Listed below are 8 crystals of the WC type together with their lattice parameter c, density and mean nearest-neighbour distance. These values were obtained from calculations with EAM performed in LAMMPS 22 Jul 2025. Unlike the other columns, the mean atomic mass was derived from the formula of each crystal rather than calculated.

| crystal | c (Å) | density (g/cm³) | mean atomic mass (u) | mean nearest-neighbour distance (Å) |
|---|---|---|---|---|
| MgTi | 5.19 | 3.1 | 36 | 2.9493 |
| FePd | 4.34 | 10.1 | 81 | 2.6577 |
| CoAg | 4.43 | 9.7 | 83 | 2.7188 |
| TiTa | 4.82 | 10.7 | 114 | 2.9117 |
| ZrAl | 5.00 | 4.7 | 59 | 3.0827 |
| CoPd | 4.30 | 10.4 | 83 | 2.6412 |
| NiCu | 4.22 | 8.8 | 61 | 2.5111 |
| CoPt | 4.13 | 16.6 | 127 | 2.5741 |

The mean nearest-neighbour distance was largest for ZrAl, at 3.0827 Å, and smallest for NiCu, at 2.5111 Å. A tendency was apparent for the lattice parameter c to be larger in crystals whose mean nearest-neighbour distance was larger. This did not hold for ZrAl and MgTi. The mean nearest-neighbour distance of ZrAl, 3.0827 Å, exceeded that of MgTi, 2.9493 Å, but the lattice parameter c of ZrAl was smaller, at 5.00 Å against 5.19 Å.